Crystals of space group R-3m: density and mean nearest-neighbour distance

The following table collects density and mean nearest-neighbour distance for 16 crystals of space group R-3m. These are calculated values, obtained with PET-MAD-S 1.6 using UPET. The mean atomic mass in the table is not a result of the calculations. It follows directly from the formula.

```json
[
  {"crystal": "Si5GeN8", "mean atomic mass (u)": 23.22, "density (g/cm³)": 4.54, "mean nearest-neighbour distance (Å)": 1.812},
  {"crystal": "Li4IN", "mean atomic mass (u)": 28.11, "density (g/cm³)": 2.98, "mean nearest-neighbour distance (Å)": 2.160},
  {"crystal": "MgSiP2", "mean atomic mass (u)": 28.58, "density (g/cm³)": 2.86, "mean nearest-neighbour distance (Å)": 2.488},
  {"crystal": "Ti4C3N", "mean atomic mass (u)": 30.19, "density (g/cm³)": 4.99, "mean nearest-neighbour distance (Å)": 2.145},
  {"crystal": "MgTi", "mean atomic mass (u)": 36.09, "density (g/cm³)": 3.18, "mean nearest-neighbour distance (Å)": 2.917},
  {"crystal": "Zr2Nb3N5", "mean atomic mass (u)": 53.12, "density (g/cm³)": 7.78, "mean nearest-neighbour distance (Å)": 2.234},
  {"crystal": "K4HgP2", "mean atomic mass (u)": 59.85, "density (g/cm³)": 2.80, "mean nearest-neighbour distance (Å)": 2.901},
  {"crystal": "Y2C", "mean atomic mass (u)": 63.27, "density (g/cm³)": 4.46, "mean nearest-neighbour distance (Å)": 2.479},
  {"crystal": "MgPd", "mean atomic mass (u)": 65.36, "density (g/cm³)": 6.65, "mean nearest-neighbour distance (Å)": 2.693},
  {"crystal": "HfSn3S8", "mean atomic mass (u)": 65.92, "density (g/cm³)": 4.64, "mean nearest-neighbour distance (Å)": 2.571},
  {"crystal": "CoPtO2", "mean atomic mass (u)": 71.50, "density (g/cm³)": 11.65, "mean nearest-neighbour distance (Å)": 1.919},
  {"crystal": "PtSnO2", "mean atomic mass (u)": 86.45, "density (g/cm³)": 9.95, "mean nearest-neighbour distance (Å)": 2.072},
  {"crystal": "RbBiS2", "mean atomic mass (u)": 89.64, "density (g/cm³)": 5.13, "mean nearest-neighbour distance (Å)": 2.983},
  {"crystal": "YZr2", "mean atomic mass (u)": 90.45, "density (g/cm³)": 5.77, "mean nearest-neighbour distance (Å)": 3.209},
  {"crystal": "PdRh", "mean atomic mass (u)": 104.66, "density (g/cm³)": 12.15, "mean nearest-neighbour distance (Å)": 2.680},
  {"crystal": "Pd3Pb2S2", "mean atomic mass (u)": 113.97, "density (g/cm³)": 9.06, "mean nearest-neighbour distance (Å)": 2.527}
]
```

There is a tendency in the table for the density to be higher where the mean atomic mass is higher. We should not read too much into this tendency. For K4HgP2 the mean atomic mass is 59.85 u and for Si5GeN8 it is 23.22 u, so K4HgP2 has the higher mean atomic mass. Its density, however, is lower, at 2.80 g/cm³ against 4.54 g/cm³. Although the atoms of K4HgP2 are heavier, it is the less dense of the two. They take up more room, 35.452 Å³ per atom against 8.500 Å³ for Si5GeN8, and since density is the mean atomic mass divided by the volume per atom, this explains the difference. Likewise, HfSn3S8 has a higher mean atomic mass than Zr2Nb3N5 (65.92 u and 53.12 u), and still its density is lower, at 4.64 g/cm³ for HfSn3S8 and 7.78 g/cm³ for Zr2Nb3N5. HfSn3S8 is less dense than Zr2Nb3N5 even though its atoms are heavier. The explanation lies in the volume per atom, which is 23.575 Å³ for HfSn3S8 and 11.337 Å³ for Zr2Nb3N5. Density is the mean atomic mass divided by this volume, so the extra room more than offsets the extra mass.